For 8 crystals that contain hafnium, the band gaps were computed with revTPSS. The program used was VASP 6.6.1. The table summarises the results. Before these calculations were made, the structures were relaxed with PBEsol. The mean atomic mass given in the table is not a result of the calculations. It follows directly from the chemical formula.

```
crystal,structure,band gap (eV),mean atomic mass (u)
ZrHfPb2O6,I4/m,2.1,78.0
Hf3SnO8,I-42m,3.8,65.2
ScHf3N,Cmcm,0.0,118.9
Zr3HfO8,P-4m2,4.2,48.3
Ba4HfTi2SnO12,Amm2,2.5,56.7
HfRuPb2O6,I4/m,0.0,79.0
HfNbCN,R3m,0.0,74.4
SrCaHf2O6,P4/mmm,3.8,58.1
```

For ZrHfPb2O6 the mean atomic mass is 78.0 u and for HfRuPb2O6 it is 79.0 u, almost the same value. The band gap, on the other hand, is 2.1 eV for ZrHfPb2O6 and 0.0 eV for HfRuPb2O6. There is a general tendency for the band gap to be smaller where the mean atomic mass is higher. Not every crystal fits this picture. For Hf3SnO8 the mean atomic mass is 65.2 u, which is higher than the 56.7 u of Ba4HfTi2SnO12, but for Ba4HfTi2SnO12 the band gap is 2.5 eV, and that of Hf3SnO8, 3.8 eV, is larger.